# Films with (010) faces and their calculated density of states near the Fermi level and work function

Listed below are 13 films with (010) faces together with their density of states near the Fermi level and work function. These quantities were computed at the LDA level, and Quantum ESPRESSO was used for all calculations. The crystal structures had been relaxed beforehand with PBE.

```json
[
  {"crystal": "Li3Si2B3C13(010)", "crystal structure": "–", "film": "12 Å, Si at the surface", "DOS within 0.2 eV of the Fermi level (states/eV per atom)": 0.047, "work function (eV)": 4.05},
  {"crystal": "Li3Ge2B3C13(010)", "crystal structure": "–", "film": "12 Å, Ge at the surface", "DOS within 0.2 eV of the Fermi level (states/eV per atom)": 0.062, "work function (eV)": 3.75},
  {"crystal": "Si2C(010)", "crystal structure": "C2/m", "film": "9.7 Å", "DOS within 0.2 eV of the Fermi level (states/eV per atom)": 0.232, "work function (eV)": 4.77},
  {"crystal": "Ta2Se2O3(010)", "crystal structure": "–", "film": "13 Å, Se at the surface", "DOS within 0.2 eV of the Fermi level (states/eV per atom)": 0.396, "work function (eV)": 4.63},
  {"crystal": "NiPdGe2(010)", "crystal structure": "Pmn2_1", "film": "11.3 Å", "DOS within 0.2 eV of the Fermi level (states/eV per atom)": 0.453, "work function (eV)": 4.86},
  {"crystal": "TaNbAsP(010)", "crystal structure": "Imm2", "film": "10.3 Å", "DOS within 0.2 eV of the Fermi level (states/eV per atom)": 0.571, "work function (eV)": 4.87},
  {"crystal": "Ta3W5Mo2(010)", "crystal structure": "–", "film": "12 Å, Mo at the surface", "DOS within 0.2 eV of the Fermi level (states/eV per atom)": 0.693, "work function (eV)": 4.84},
  {"crystal": "ZrTiSi4(010)", "crystal structure": "Amm2", "film": "7.2 Å", "DOS within 0.2 eV of the Fermi level (states/eV per atom)": 0.709, "work function (eV)": 4.59},
  {"crystal": "TaW(010)", "crystal structure": "–", "film": "12 Å, Ta at the surface", "DOS within 0.2 eV of the Fermi level (states/eV per atom)": 0.828, "work function (eV)": 5.01},
  {"crystal": "Al2Mo(010)", "crystal structure": "Cmmm", "film": "18.2 Å", "DOS within 0.2 eV of the Fermi level (states/eV per atom)": 0.841, "work function (eV)": 4.55},
  {"crystal": "NbW(010)", "crystal structure": "Cmmm", "film": "11.4 Å", "DOS within 0.2 eV of the Fermi level (states/eV per atom)": 0.858, "work function (eV)": 4.86},
  {"crystal": "MnNiP(010)", "crystal structure": "Pnma", "film": "6.9 Å", "DOS within 0.2 eV of the Fermi level (states/eV per atom)": 0.867, "work function (eV)": 4.91},
  {"crystal": "Co2Rh(010)", "crystal structure": "Immm", "film": "9.0 Å", "DOS within 0.2 eV of the Fermi level (states/eV per atom)": 1.570, "work function (eV)": 5.08}
]
```

On the whole, crystals with a higher density of states near the Fermi level are found to have a larger work function. A deviation is observed for Al2Mo(010) compared with NiPdGe2(010). Its density of states near the Fermi level is higher (0.841 states/eV per atom against 0.453 states/eV per atom), but its work function (4.55 eV) is smaller than that of NiPdGe2(010) (4.86 eV). A mean work function of 4.19 eV is obtained for the 3 crystals that contain carbon, and one of 4.82 eV for the remaining crystals.